# Change in volume per atom, distance to the site's neighbours and substitution energy across a set of point defects in crystals that contain scandium

We start from 8 point defects in crystals that contain scandium. For each of them the table gives the change in volume per atom, distance to the site's neighbours and substitution energy, calculated at the PET-OMat-S level with UPET 0.3.1.

```
crystal    crystal structure                      defect  change in volume (%)  mean distance to neighbours (Å)  substitution energy (eV)
La3ScGe3               P-6m2  Zr-doped, cell of 28 atoms                   0.4                           2.7200                       0.6
ScAuSi                 P-6m2  In-doped, cell of 24 atoms                   2.2                           2.6301                       1.8
ScTi3Fe8                 R3m  Mo-doped, cell of 36 atoms                   1.3                           2.4814                       1.0
LuSc3N4                 R-3m  Cd-doped, cell of 32 atoms                   1.1                           2.4005                       6.0
Y2ScInN4               I-4m2  Al-doped, cell of 32 atoms                  −1.3                           2.2817                      −1.8
ScZnInO4                 R3m  Al-doped, cell of 28 atoms                  −3.1                           2.0372                      −2.3
Sc2GaInO6                 R3  Si-doped, cell of 40 atoms                  −1.5                           1.8648                      −1.4
YScSi2O7                  C2  Ga-doped, cell of 33 atoms                   2.1                           1.8405                       4.8
```

In most cases, the crystal with the larger change in volume per atom also has the higher substitution energy. A counterexample is found in In-doped ScAuSi and Cd-doped LuSc3N4: 2.2 % against 1.1 % in change in volume per atom, so In-doped ScAuSi has the larger change in volume per atom, but 1.8 eV against 6.0 eV in substitution energy, so its substitution energy is lower.